# Bulk modulus, minimum direct gap and transverse speed of sound for a set of crystals that contain indium

Each row gives the calculated bulk modulus, minimum direct gap and transverse speed of sound of one of 7 crystals that contain indium (PBEsol, VASP).

\begin{tabular}{lrrrr}
\hline
crystal & structure & bulk modulus (GPa) & minimum direct gap (eV) & transverse speed of sound (km/s) \\
\hline
GaInTe5 & I-4 & 21 & 0.773 & 1.664 \\
InBr & CsCl type & 27 & 0.629 & 1.260 \\
Ga3InP4 & I-42m & 79 & 1.329 & 3.264 \\
Al3InP4 & R3m & 81 & 1.957 & 3.679 \\
LuInN2 & I4\_1/amd & 179 & 1.147 & 3.268 \\
YScInN3 & Imm2 & 182 & 1.452 & 4.086 \\
Sc2AlInN4 & R3m & 213 & 1.526 & 4.944 \\
\hline
\end{tabular}

- Broadly, minimum direct gap and transverse speed of sound rise together, so a larger minimum direct gap usually means a higher transverse speed of sound.
- Ga3InP4 goes against this: its minimum direct gap is larger than that of LuInN2 (1.329 eV against 1.147 eV), yet its transverse speed of sound is lower (3.264 km/s against 3.268 km/s).
- The minimum direct gap is largest for Al3InP4, at 1.957 eV, and smallest for InBr, at 0.629 eV.